Calculated substitution energy and density of states near the Fermi level for point defects in crystals that contain carbon

Each of the 17 point defects in crystals that contain carbon in the table was calculated with PBE in VASP, and the table gives the resulting substitution energy and density of states near the Fermi level.

```
crystal    crystal structure                                                               defect  substitution energy (eV)  DOS within 0.4 eV of the Fermi level (states/eV per atom)
Ge7C                   P-43m                                           Si-doped, cell of 32 atoms                    -2.596                                                       0.08
Si5GeSnC5               P3m1                                           Ga-doped, cell of 48 atoms                     0.451                                                       0.09
Si5GeC4                 Imm2                                            P-doped, cell of 30 atoms                     1.041                                                       0.10
Si5C                    P3m1                                            P-doped, cell of 24 atoms                    -2.050                                                       0.11
WC                   WC type  P-doped, +0.5% biaxial strain in the (0001) plane, cell of 36 atoms                     0.922                                                       0.13
LiB2C4                  Cmmm                                           Al-doped, cell of 28 atoms                     1.936                                                       0.15
HfTiC2                  R-3m                                           Zr-doped, cell of 28 atoms                     0.079                                                       0.16
Si3C                    P3m1                                            P-doped, cell of 32 atoms                    -0.380                                                       0.17
ZrC                rock salt                                            O-doped, cell of 32 atoms                    -4.409                                                       0.19
ZnSiCS                   R3m                                            N-doped, cell of 28 atoms                    -2.012                                                       0.19
Nb2WCN2                 P3m1                                           Cl-doped, cell of 24 atoms                     4.131                                                       0.23
TiAl3C3             P6_3/mmc                                           As-doped, cell of 42 atoms                     0.796                                                       0.24
NbMoCN                  P3m1                                            W-doped, cell of 36 atoms                     0.787                                                       0.31
ZrTa2WC4                Cmmm                                           Nb-doped, cell of 32 atoms                    -1.355                                                       0.32
NbWMoC3                 P3m1                                            N-doped, cell of 24 atoms                    -1.702                                                       0.33
La2C3                  I-43d                                            P-doped, cell of 40 atoms                    -1.183                                                       0.54
TaVC                    P3m1                                            B-doped, cell of 27 atoms                     0.811                                                       0.55
```

Sorting the crystals by density of states near the Fermi level does not bring any clear order into their substitution energies.